### Computed Poisson's ratio, elastic constant C33 and elastic constant C12 across crystals of space group P3m1

Table of Poisson's ratio, elastic constant C33 and elastic constant C12, calculated with PBE in GPAW, covering 8 crystals of space group P3m1. The column of mean atomic mass was worked out from the formulae, not calculated.

| crystal | Poisson's ratio | C33 (GPa) | mean atomic mass (u) | C12 (GPa) |
|---|---|---|---|---|
| YAlO3 | 0.263 | 47.53 | 33 | 100 |
| Zn2CdTe3 | 0.299 | 77.36 | 104 | 27 |
| Al3AsP2 | 0.259 | 153.56 | 36 | 48 |
| AlCuNCl | 0.341 | 205.70 | 35 | 85 |
| BeCd2Te2Se | 0.320 | 90.09 | 95 | 29 |
| AlBSbAs | 0.219 | 195.14 | 59 | 39 |
| ZnBeCdTe3 | 0.292 | 91.06 | 95 | 28 |
| Si5Sn | 0.221 | 162.96 | 43 | 40 |

The highest elastic constant C12 in the table is that of YAlO3 (100 GPa), the lowest that of Zn2CdTe3 (27 GPa). In crystals whose elastic constant C12 is higher, the mean atomic mass is mostly lower. The 4 crystals that contain aluminium have a mean elastic constant C12 of 68 GPa, the others one of 31 GPa.

Bear in mind that some of these crystals exist only on paper. Calculations like these do not show whether they can be made.